The table lists the density of states near the Fermi level, work function and surface energy of 20 films that contain tungsten, calculated with LDA in GPAW.

| crystal | crystal structure | film | DOS within 0.2 eV of the Fermi level (states/eV per atom) | work function (eV) | surface energy (J/m²) |
|---|---|---|---|---|---|
| VWO4(010) | Cmmm | 10.1 Å | 0.56 | 5.6 | 1.259 |
| TaNbW2O8(010) | Cmmm | 7.0 Å | 0.35 | 5.5 | 1.390 |
| WMoC2S2(010) | Cm | 3.7 Å | 0.55 | 5.4 | -0.087 |
| WP2(010) | Cmc2_1 | 22.2 Å | 0.29 | 5.1 | 1.844 |
| WMo2(010) | Cmmm | 19.8 Å | 0.67 | 4.9 | 3.437 |
| TiTaWMo(010) | Cmm2 | 4.5 Å | 1.06 | 4.9 | 2.809 |
| WN(11-20) | WC type | 7.1 Å | 0.62 | 4.8 | 2.303 |
| WAs(110) | I4_1md | 7.1 Å | 0.61 | 4.7 | 1.723 |
| W3Si4Ge2(010) | C2/m | 6.8 Å | 0.71 | 4.6 | 2.387 |
| W2Mo(110) | Cmme | 5.1 Å | 1.06 | 4.5 | 3.623 |
| WMoSi4(110) | P4/mmm | 6.8 Å | 0.62 | 4.5 | 2.538 |
| TiWSi4(110) | F222 | 4.0 Å | 0.60 | 4.5 | 2.252 |
| TiWO4(100) | I-4m2 | 5.8 Å | 0.38 | 4.4 | 1.789 |
| WMoN2(11-20) | P6_3/mmc | 4.2 Å | 0.48 | 4.4 | 2.832 |
| Al5W(10-10) | P6_322 | 12.6 Å | 0.35 | 4.3 | 2.255 |
| TiWCN(11-20) | P3m1 | 4.3 Å | 0.65 | 4.3 | 3.568 |
| TiWC2(10-10) | R-3m | 3.5 Å | 0.55 | 4.2 | 3.206 |
| NbW(100) | Cmmm | 6.4 Å | 1.81 | 4.2 | 3.883 |
| TaNbWC3(110) | I4mm | 6.6 Å | 0.48 | 4.1 | 1.824 |
| Nb2W2Mo(100) | C2/m | 6.5 Å | 1.04 | 3.8 | 3.271 |

Where the surface energy is higher, the density of states near the Fermi level is mostly higher too. For Al5W(10-10) and VWO4(010) the order is different: Al5W(10-10) has the higher surface energy (2.255 J/m² versus 1.259 J/m²), while its density of states near the Fermi level (0.35 states/eV per atom) is lower than that of VWO4(010) (0.56 states/eV per atom).